# Results for films that contain silver: electron affinity, surface energy and minimum direct gap

The table lists the electron affinity, surface energy and minimum direct gap of 6 films that contain silver, calculated with PBE in GPAW.

```
crystal	crystal structure	film	electron affinity (eV)	surface energy (J/m²)	minimum direct gap (eV)
YAgF4(11-20)	R-3m	4.0 Å	3.83	0.2	2.902
LaAgO2(11-20)	R-3m	7.7 Å	1.84	0.6	2.755
BaAg2SnSe4(001)	I222	4.3 Å	4.02	0.2	1.587
NaAgO(110)	half-Heusler	4.0 Å	4.07	0.3	1.519
LiAg3Br4(010)	C2/m	10.2 Å	4.19	0.2	1.339
ZnAg2SiSe4(100)	I-4	15.0 Å	4.67	0.4	1.225
```

There is an inverse tendency: where the minimum direct gap is larger, the electron affinity is usually smaller. YAgF4(11-20) is an exception to this: its minimum direct gap is larger than that of LaAgO2(11-20) (2.902 eV against 2.755 eV), yet its electron affinity is larger (3.83 eV against 1.84 eV). Of the crystals in the table, ZnAg2SiSe4(100) has the largest electron affinity, at 4.67 eV, and LaAgO2(11-20) has the smallest electron affinity, at 1.84 eV.